### Calculated electronic permittivity, band gap and mean nearest-neighbour distance for crystals of space group P-4m2

In this experiment 13 crystals of space group P-4m2 were calculated with LDA in VASP, and their electronic permittivity, band gap and mean nearest-neighbour distance are set out below. Only the mean atomic mass is not a computed value. It is given by the formula of each crystal.

| crystal | electronic relative permittivity | band gap (eV) | mean atomic mass (u) | mean nearest-neighbour distance (Å) |
|---|---|---|---|---|
| SiC3 | 7.1 | 1.2 | 16.03 | 1.677 |
| AlBN2 | 4.8 | 3.0 | 16.45 | 1.682 |
| Al2AsP | 8.9 | 1.1 | 39.96 | 2.387 |
| TaAlO4 | 5.4 | 3.0 | 45.32 | 1.902 |
| ScTaO4 | 6.2 | 2.4 | 48.32 | 2.008 |
| Hf4TiSi2SnO16 | 4.4 | 3.8 | 49.70 | 1.797 |
| ZrHfO4 | 5.4 | 4.2 | 55.62 | 2.063 |
| YTaO4 | 6.0 | 2.2 | 55.64 | 2.092 |
| ZnBeSe2 | 6.7 | 2.4 | 58.08 | 2.275 |
| Zn2SeS | 6.8 | 1.6 | 60.45 | 2.336 |
| CdZnS2 | 6.4 | 1.4 | 60.48 | 2.358 |
| LaTaO4 | 6.3 | 1.9 | 63.98 | 2.151 |
| LuTaO4 | 5.9 | 2.3 | 69.99 | 2.061 |

On the whole, the electronic permittivity is lower where the band gap is larger. The tendency fails for ZnBeSe2 relative to YTaO4: the band gap is larger for ZnBeSe2 (2.4 eV, as against 2.2 eV), whereas the electronic permittivity is higher (6.7, as against 6.0). Dividing the table by whether the crystals contain oxygen gives a mean electronic permittivity of 5.7 for the 7 that do and 6.8 for those that do not. Al2AsP shows the highest electronic permittivity in the table (8.9), Hf4TiSi2SnO16 the lowest (4.4).